Table of Young's modulus and transverse speed of sound for crystals that contain ruthenium

The following table covers 15 crystals that contain ruthenium. The Young's modulus and transverse speed of sound given there were calculated in MACE 0.3.16 with MACE-MPA-0.

```json
[
  {"crystal": "Ag3Ru3Mo2", "structure": "Amm2", "Young's modulus (GPa)": 129, "transverse speed of sound (km/s)": 2.09},
  {"crystal": "ZrRuN", "structure": "Pmn2_1", "Young's modulus (GPa)": 130, "transverse speed of sound (km/s)": 2.35},
  {"crystal": "NaRu2BiO6", "structure": "R3", "Young's modulus (GPa)": 113, "transverse speed of sound (km/s)": 2.40},
  {"crystal": "Cu3Ru", "structure": "P-6m2", "Young's modulus (GPa)": 155, "transverse speed of sound (km/s)": 2.46},
  {"crystal": "NiCu2Ru", "structure": "Pmm2", "Young's modulus (GPa)": 170, "transverse speed of sound (km/s)": 2.57},
  {"crystal": "TiRuWN3", "structure": "Pm", "Young's modulus (GPa)": 205, "transverse speed of sound (km/s)": 2.73},
  {"crystal": "LiRu2W", "structure": "Heusler", "Young's modulus (GPa)": 253, "transverse speed of sound (km/s)": 2.84},
  {"crystal": "Ru4Si3C", "structure": "R3", "Young's modulus (GPa)": 193, "transverse speed of sound (km/s)": 3.01},
  {"crystal": "Co8PdRu", "structure": "P2/m", "Young's modulus (GPa)": 260, "transverse speed of sound (km/s)": 3.26},
  {"crystal": "AlNiRu", "structure": "P3m1", "Young's modulus (GPa)": 227, "transverse speed of sound (km/s)": 3.29},
  {"crystal": "Zr3HfRu2N6", "structure": "P-3m1", "Young's modulus (GPa)": 252, "transverse speed of sound (km/s)": 3.31},
  {"crystal": "Al2CoCuRu2", "structure": "Cmmm", "Young's modulus (GPa)": 236, "transverse speed of sound (km/s)": 3.37},
  {"crystal": "IrRuSi2", "structure": "Pmn2_1", "Young's modulus (GPa)": 309, "transverse speed of sound (km/s)": 3.42},
  {"crystal": "TiRu2Sn", "structure": "Heusler", "Young's modulus (GPa)": 305, "transverse speed of sound (km/s)": 3.44},
  {"crystal": "Al2CoRu", "structure": "Heusler", "Young's modulus (GPa)": 310, "transverse speed of sound (km/s)": 4.20}
]
```

The Young's modulus and the transverse speed of sound tend to rise together: crystals with a higher Young's modulus mostly show a higher transverse speed of sound. For LiRu2W and AlNiRu the tendency is reversed. The Young's modulus is 253 GPa for LiRu2W and 227 GPa for AlNiRu, while the transverse speed of sound is 2.84 km/s and 3.29 km/s, so that the transverse speed of sound of LiRu2W is lower despite its higher Young's modulus.

Likewise, Co8PdRu has a higher Young's modulus than Al2CoCuRu2, at 260 GPa against 236 GPa, but a lower transverse speed of sound, at 3.26 km/s against 3.37 km/s. The transverse speed of sound ranges from 2.09 km/s for Ag3Ru3Mo2 to 4.20 km/s for Al2CoRu.